## Calculated maximum atomic spin moment and band gap of crystals that contain manganese

The maximum atomic spin moment and band gap of 11 crystals that contain manganese are listed below. They were computed with VASP, using LDA+U. These calculations start from structures relaxed with PBEsol. The mean atomic mass in the table was not calculated. It is taken from the formula.

```
crystal	structure	max. spin moment of an atom (μB)	band gap (eV)	mean atomic mass (u)
MnBi2Se4	C2/m	4.43	0.5	113
DyMn2Si2	I4/mmm	4.45	0.0	66
BaY2MnO5	Immm	4.42	0.0	50
La2Mn2O7	Fd-3m	3.08	0.9	45
BaSrMn2O6	Fm-3m	2.99	0.0	43
SrMnTeO6	P312	2.95	2.2	41
Mn4ZnCdO8	F222	3.79	1.5	38
Nb2MnO6	P4_2/mnm	4.49	1.0	37
Y2Mn2O7	Fd-3m	3.04	1.3	36
MnAsPO6	P312	4.62	2.2	29
MnP2O6	P-31m	4.63	4.1	24
```

Crystals with a higher mean atomic mass mostly have a smaller band gap. There are exceptions. SrMnTeO6 does not fit the pattern when set beside Y2Mn2O7. Its mean atomic mass is higher (41 u against 36 u). Its band gap is larger (2.2 eV against 1.3 eV).